This table holds calculated band gap and lattice parameter a for 12 crystals of space group R3 that contain oxygen. The method is r2SCAN+D3(BJ), and the program is the unnamed code. Unlike the other columns, mean atomic mass is taken from the formula rather than calculated.

\begin{tabular}{lrrr}
\hline
crystal & band gap (eV) & mean atomic mass (u) & a (Å) \\
\hline
Ti2AlCuO6 & 1.1 & 28.23 & 5.000 \\
Mg2SiSnO6 & 4.5 & 29.14 & 5.014 \\
Mg2TiSnO6 & 3.8 & 31.12 & 5.149 \\
Al2GaInO6 & 4.1 & 33.45 & 5.008 \\
Na2Li2TaNb3O12 & 3.7 & 35.58 & 5.312 \\
YGa3O6 & 3.8 & 39.41 & 5.174 \\
Li4TaNb2BiO12 & 2.5 & 39.77 & 5.148 \\
Na2TaNbO6 & 4.8 & 41.58 & 5.323 \\
AlGaIn2O6 & 2.9 & 42.23 & 5.212 \\
Na2Li2Ta3NbO12 & 3.8 & 44.38 & 5.313 \\
Cd2SiSnO6 & 2.4 & 46.76 & 5.198 \\
GaIn3O6 & 2.1 & 51.02 & 5.368 \\
\hline
\end{tabular}

Lattice parameter a ranges from 5.000 Å for Ti2AlCuO6 to 5.368 Å for GaIn3O6. As lattice parameter a rises, mean atomic mass mostly rises too. Na2TaNbO6 and Cd2SiSnO6 break the pattern. The lattice parameter a of Na2TaNbO6 is larger (5.323 Å against 5.198 Å), but its mean atomic mass is lower (41.58 u against 46.76 u). A further exception is Na2Li2TaNb3O12 against Li4TaNb2BiO12: its lattice parameter a is larger (5.312 Å against 5.148 Å), but its mean atomic mass is lower (35.58 u against 39.77 u). Mean lattice parameter a: 5.316 Å for the 3 crystals that contain sodium, 5.141 Å for the rest.